# Overview of formation energy, volume per atom and maximum atomic spin moment in crystals that contain rhodium

The table lists the formation energy, volume per atom and maximum atomic spin moment of 10 crystals that contain rhodium, calculated with PBE in VASP. The column for mean atomic mass is derived from the formula of each crystal and involves no calculation.

| crystal | structure | mean atomic mass (u) | formation energy (eV/atom) | volume per atom (Å³) | max. spin moment of an atom (μB) |
|---|---|---|---|---|---|
| CoRh2Si4 | Pnma | 53.87 | -0.62 | 13.7 | 0.00 |
| Sr5Co4Rh10Si10 | Fmmm | 68.41 | -0.74 | 16.7 | 0.00 |
| Ni2Cu3Rh3 | R-3m | 77.09 | 0.19 | 12.9 | 0.47 |
| Sr5Ni4Rh10B10 | Fmmm | 62.42 | -0.44 | 13.5 | 0.00 |
| V2Pd2RhSn | P-3m1 | 89.39 | -0.18 | 15.8 | 1.82 |
| Ca8Fe3Rh2 | Pm-3m | 53.38 | 0.29 | 27.1 | 2.72 |
| Fe2CoNiPt3Rh | Pmm2 | 114.68 | -0.16 | 13.5 | 3.09 |
| Ca8Mn3Rh2 | P4mm | 53.17 | 0.26 | 28.9 | 3.76 |
| CoNiRh5B3 | Cm | 66.46 | -0.24 | 11.1 | 1.38 |
| Ni2Rh3B4 | P6_3/mmc | 52.15 | -0.28 | 10.1 | 0.00 |

The maximum atomic spin moment mostly increases along with the formation energy, with some exceptions. Ni2Cu3Rh3 is an exception to this: its formation energy is higher than that of V2Pd2RhSn (0.19 eV/atom against -0.18 eV/atom), yet its maximum atomic spin moment is smaller (0.47 μB against 1.82 μB).

Volumes calculated with PBE are usually slightly larger than measured ones, which makes the densities slightly too low. Not every crystal here is known to be makeable. Some exist only on paper, and calculations of this kind do not settle the question.